**Table of density, elastic constant C33, Poisson's ratio and Young's modulus for crystals of space group I-4m2**

This section reports the density, elastic constant C33, Poisson's ratio and Young's modulus of 13 crystals of space group I-4m2. The values were calculated with Quantum ESPRESSO, using PBEsol. It cannot be concluded from these calculations that all of the crystals can be prepared, and some of them exist only on paper.

```
crystal     density (g/cm³)  C33 (GPa)  Poisson's ratio  Young's modulus (GPa)
MgZn2SeS2              3.88      88.11             0.33                  68.28
HfPtRuSi2             11.60     378.11             0.31                 245.93
AlIn4As5               5.29      82.33             0.29                  73.29
AlIn2P3                4.11     102.07             0.29                  92.63
AlGa2As2N              4.97     132.30             0.28                 118.37
GaIn2P3                4.62     105.72             0.28                  94.93
Al3Sb2As               4.10      87.26             0.27                  80.68
Al2GaSbAs2             4.41      98.13             0.27                  90.70
Al2BSb2As              4.59     122.78             0.26                 102.69
InB2P3                 4.15     240.09             0.25                 180.10
AlB2P3                 2.76     268.04             0.22                 224.31
AlB2N3                 3.45     606.39             0.20                 534.51
GaB2P3                 3.62     261.65             0.20                 240.78
```

When the crystals are compared in pairs, the one with the higher Young's modulus usually also has the higher elastic constant C33. Compare AlIn4As5 and MgZn2SeS2: the Young's modulus is higher for AlIn4As5 (73.29 GPa against 68.28 GPa), whereas the elastic constant C33 of AlIn4As5 is lower (82.33 GPa against 88.11 GPa). This does not follow the tendency. The 5 crystals that contain boron have a mean elastic constant C33 of 299.79 GPa, against 134.25 GPa for the rest. The elastic constants C33 range from 82.33 GPa for AlIn4As5 to 606.39 GPa for AlB2N3. Descending the group for the exchanged element (AlB2P3 268.04 GPa, GaB2P3 261.65 GPa, InB2P3 240.09 GPa), each step lowers the elastic constant C33.